## Crystals that contain selenium: bulk modulus and mean nearest-neighbour distance

We run MACE 0.3.16 with MACE-MPA-0 on 15 crystals that contain selenium and report their calculated bulk modulus and mean nearest-neighbour distance in the table.

| crystal | structure | bulk modulus (GPa) | mean nearest-neighbour distance (Å) |
|---|---|---|---|
| In3Au5Se4 | C2/m | 25 | 2.61 |
| KTlAg6Se4 | Cm | 27 | 2.77 |
| Ba3Te2Se | P-6m2 | 30 | 3.46 |
| AlGaSe3 | Cc | 32 | 2.39 |
| Mg2ZnCd3Te2Se4 | Cm | 41 | 2.63 |
| Sn4Te2SeS | C2/m | 43 | 3.03 |
| Mg2Mn4SeS5 | P3m1 | 47 | 2.46 |
| Mg3ZnSe4 | P-6m2 | 48 | 2.58 |
| LuAlSe3 | C2/m | 48 | 2.58 |
| Mg2ZnCdSeS3 | Amm2 | 53 | 2.47 |
| LaYSe3 | P3m1 | 53 | 2.93 |
| Zn3Cd2Se2S3 | R3m | 55 | 2.45 |
| Zn8Se3S5 | P3m1 | 64 | 2.39 |
| Zn5SeS4 | Cm | 68 | 2.37 |
| MgSnSeC | Aem2 | 69 | 2.26 |

The table places MgSnSeC at the top in bulk modulus, with 69 GPa, and In3Au5Se4 at the bottom, with 25 GPa. A larger mean nearest-neighbour distance tends to go with a lower bulk modulus in this set. One exception involves LaYSe3 and AlGaSe3. The mean nearest-neighbour distance of LaYSe3 is larger (2.93 Å against 2.39 Å), but its bulk modulus is higher (53 GPa against 32 GPa). The comparison of Sn4Te2SeS with In3Au5Se4 gives a further exception. With 3.03 Å against 2.61 Å, Sn4Te2SeS has the larger mean nearest-neighbour distance, while its bulk modulus of 43 GPa is higher than the 25 GPa of In3Au5Se4. Some of these crystals exist only on paper, and calculations like these do not reveal whether every one of them can be made.